## Calculated mean nearest-neighbour distance and surface energy for films with (10-10) faces

Listed are 14 films with (10-10) faces with their mean nearest-neighbour distance and surface energy, all calculated with PBEsol as implemented in the unnamed plane-wave code.

| crystal | crystal structure | film | mean nearest-neighbour distance (Å) | surface energy (J/m²) |
|---|---|---|---|---|
| Ta2AlC(10-10) | P6_3/mmc | 10.6 Å | 2.297 | 3.288 |
| IrRu(10-10) | P-3m1 | 7.0 Å | 2.588 | 3.122 |
| MgGeN2(10-10) | R-3m | 4.3 Å | 1.991 | 2.405 |
| MoN(10-10) | P6_3/mmc | 7.4 Å | 2.104 | 2.371 |
| Ti2Ga(10-10) | P6_3/mmc | 11.6 Å | 2.590 | 2.347 |
| V2N3(10-10) | P-3m1 | 4.8 Å | 1.657 | 2.271 |
| Nb2Al3Cu(10-10) | P6_3/mmc | 4.4 Å | 2.538 | 2.228 |
| ZrS(10-10) | NiAs type | 11.6 Å | 2.559 | 1.350 |
| NbS(10-10) | NiAs type | 16.9 Å | 2.449 | 1.102 |
| Ca3Ag3SbAs2(10-10) | P-62m | 12.5 Å | 2.766 | 0.991 |
| CuAu2Sn3(10-10) | P-3m1 | 7.4 Å | 2.663 | 0.812 |
| PtTeSe(10-10) | P-3m1 | 17.0 Å | 2.575 | 0.764 |
| Li6ZnAg(10-10) | R-3m | 3.9 Å | 2.638 | 0.663 |
| Bi2Se(10-10) | P-3m1 | 3.6 Å | 2.792 | 0.396 |

Bi2Se(10-10) has the largest mean nearest-neighbour distance in the table (2.792 Å), and V2N3(10-10) has the smallest mean nearest-neighbour distance (1.657 Å). A higher surface energy generally goes with a smaller mean nearest-neighbour distance across these crystals. IrRu(10-10) and V2N3(10-10) go against this tendency: IrRu(10-10) has the higher surface energy (3.122 J/m² against 2.271 J/m²), yet its mean nearest-neighbour distance is larger (2.588 Å against 1.657 Å). The comparison of Ti2Ga(10-10) with NbS(10-10) gives one more exception. Although Ti2Ga(10-10) has the higher surface energy of the two, 2.347 J/m² against 1.102 J/m², its mean nearest-neighbour distance of 2.590 Å is larger than the 2.449 Å found for NbS(10-10).